## Density of states near the Fermi level and work function of films with (11-20) faces

The table below lists the density of states near the Fermi level and work function of 9 films with (11-20) faces, as calculated with LDA in SIESTA. The structures used here were obtained beforehand by relaxation with PBE.

\begin{tabular}{lrrrr}
\hline
crystal & crystal structure & film & DOS within 0.2 eV of the Fermi level (states/eV per atom) & work function (eV) \\
\hline
PdPt(11-20) & R-3m & 5.6 Å & 2.04 & 5.478 \\
PtTeSe(11-20) & P3m1 & 7.8 Å & 0.67 & 5.213 \\
TiMoN2(11-20) & P-6m2 & 7.2 Å & 0.65 & 3.991 \\
Nb2C(11-20) & CdI2 type & 4.7 Å & 0.86 & 3.336 \\
TiWN(11-20) & P3m1 & 7.5 Å & 0.68 & 3.374 \\
AgW2(11-20) & CdI2 type & 4.6 Å & 0.92 & 4.981 \\
AuGe2SbTe5(11-20) & P3m1 & 8.5 Å & 0.43 & 4.793 \\
Zr3NbC4(11-20) & R-3m & 8.2 Å & 0.32 & 3.445 \\
Si3C(11-20) & R3m & 6.8 Å & 0.28 & 4.814 \\
\hline
\end{tabular}

In this set, the density of states near the Fermi level is highest for PdPt(11-20) and lowest for Si3C(11-20), with values of 2.04 states/eV per atom and 0.28 states/eV per atom. The values of the density of states near the Fermi level and of the work function show no evident relation to each other in this table.